# The elastic constant C11 and formation energy of crystals that contain rubidium

The table collects calculated elastic constant C11 and formation energy for 11 crystals that contain rubidium. The method was MACE-MPA-0, and the program MACE.

```json
[
  {"crystal": "RbHf2AlO6 (P4/mmm)", "C11 (GPa)": 314, "formation energy (eV/atom)": -3.0709},
  {"crystal": "RbKNb2O6 (R3m)", "C11 (GPa)": 172, "formation energy (eV/atom)": -2.5615},
  {"crystal": "RbLiTi4O8 (F-43m)", "C11 (GPa)": 158, "formation energy (eV/atom)": -2.7444},
  {"crystal": "RbScFeN2 (P-4m2)", "C11 (GPa)": 84, "formation energy (eV/atom)": -0.5379},
  {"crystal": "RbKCu2O3 (R-3m)", "C11 (GPa)": 80, "formation energy (eV/atom)": -0.9045},
  {"crystal": "RbScPBr (R3m)", "C11 (GPa)": 59, "formation energy (eV/atom)": -1.2820},
  {"crystal": "RbKCd2O3 (R-3m)", "C11 (GPa)": 50, "formation energy (eV/atom)": -0.8860},
  {"crystal": "RbGaTe2 (P6_3/mmc)", "C11 (GPa)": 42, "formation energy (eV/atom)": -0.4964},
  {"crystal": "Rb2Li2Br2O (I4/mmm)", "C11 (GPa)": 30, "formation energy (eV/atom)": -1.5670},
  {"crystal": "Rb5AuSb2 (R-3m)", "C11 (GPa)": 26, "formation energy (eV/atom)": -0.4368},
  {"crystal": "RbIO4 (F-43m)", "C11 (GPa)": 14, "formation energy (eV/atom)": -0.8302}
]
```

The elastic constant C11 ranges from 14 GPa for RbIO4 to 314 GPa for RbHf2AlO6. By and large, the formation energy falls as the elastic constant C11 rises in this table, so that a higher elastic constant C11 usually means a lower formation energy. Not every pair fits, however. For RbScFeN2 and Rb2Li2Br2O the elastic constant C11 is 84 GPa and 30 GPa, and the formation energy is -0.5379 eV/atom and -1.5670 eV/atom, so the higher elastic constant C11 here goes with the higher formation energy.